# Crystals of space group R3: band gaps

The table lists the band gaps of 16 crystals of space group R3, calculated with r2SCAN+rVV10 in VASP. Geometries were relaxed with PBEsol before the runs reported here. The mean atomic mass is not a calculated result but follows from the formula. Some of these crystals exist only on paper, and calculations like these cannot tell which ones can be made.

```
crystal,band gap (eV),mean atomic mass (u)
Al4NiPt3,0.0,93.98
Zr3GaMo3Sn,0.0,93.74
AlGaIn2Se6,0.2,80.02
Ta3MoO6,0.0,73.48
Co3IrSi3Ge,0.0,65.74
Mg2SiGeSe6,0.4,62.32
Hf3Ge3N8,1.6,61.82
Al4NiAg3,0.0,61.28
KLiBi2O6,0.5,56.00
GaIn3O6,2.0,51.02
AlFe2BiO6,0.0,44.36
MgCdGeSnO6,2.6,42.40
ScGa2InO6,3.4,39.52
BaTiFe2O6,1.5,39.29
MgZnGe2O6,3.6,33.09
Si6GeC5,1.8,25.10
```

Mean band gap: 0.1 eV for the 4 crystals that contain aluminium, 1.4 eV for the others. Broadly, a larger band gap goes with a lower mean atomic mass in this set. Despite a band gap of 0.4 eV, larger than the 0.0 eV of AlFe2BiO6, Mg2SiGeSe6 has a mean atomic mass of 62.32 u, which is higher than the 44.36 u of AlFe2BiO6. A further case is AlGaIn2Se6 against Al4NiAg3. With 0.2 eV, AlGaIn2Se6 has the larger band gap (against 0.0 eV), but its mean atomic mass is higher, at 80.02 u compared with 61.28 u.